This table lists the gap between filled and empty levels and substitution energy of 14 point defects in crystals that contain oxygen. All values were calculated with r2SCAN+D3(BJ)-ATM in the unnamed plane-wave code.

| crystal | crystal structure | defect | gap between filled and empty levels (eV) | substitution energy (eV) |
|---|---|---|---|---|
| TiO2 | I4_1/amd | Pd-doped, cell of 30 atoms | 1.99 | 9.675 |
| MgO | rock salt | Re-doped, cell of 54 atoms | 0.00 | 8.113 |
| LiTaO3 | R3c | Sb-doped, cell of 70 atoms | 4.39 | 5.459 |
| InGaZnO4 | R3m | H-doped, cell of 28 atoms | 0.00 | 5.125 |
| ZrO2 | rutile | La-doped, cell of 24 atoms | 0.00 | 3.692 |
| KClO3 | P2_1/m | F-doped, cell of 40 atoms | 2.47 | 3.653 |
| ThO2 | I4/mmm | F-doped, −2% biaxial strain in the (001) plane, cell of 24 atoms | 0.00 | 1.716 |
| Na3VO4 | I-42m | Ti-doped, cell of 32 atoms | 0.19 | 1.715 |
| ScTaO4 | Pnc2 | Zr-doped, cell of 24 atoms | 0.00 | 1.617 |
| SrSiO3 | cubic perovskite | Ba-doped, cell of 40 atoms | 3.66 | 1.532 |
| MgSb2O6 | P4_2/mnm | F-doped, cell of 36 atoms | 0.00 | 0.434 |
| K3NaSe2O8 | P-3m1 | Te-doped, cell of 42 atoms | 4.11 | 0.288 |
| KNbO3 | Amm2 | Ta-doped, cell of 40 atoms | 2.45 | -0.734 |
| Ge2SnO6 | C2 | Ta-doped, cell of 36 atoms | 0.00 | -3.161 |

The highest substitution energy belongs to Pd-doped TiO2 (9.675 eV). The lowest substitution energy belongs to Ta-doped Ge2SnO6 (-3.161 eV). The gap between filled and empty levels and the substitution energy do not follow each other in any clear way in this set.

A note on the defects: they carry no charge, and their energies assume atoms are exchanged with the pure elements.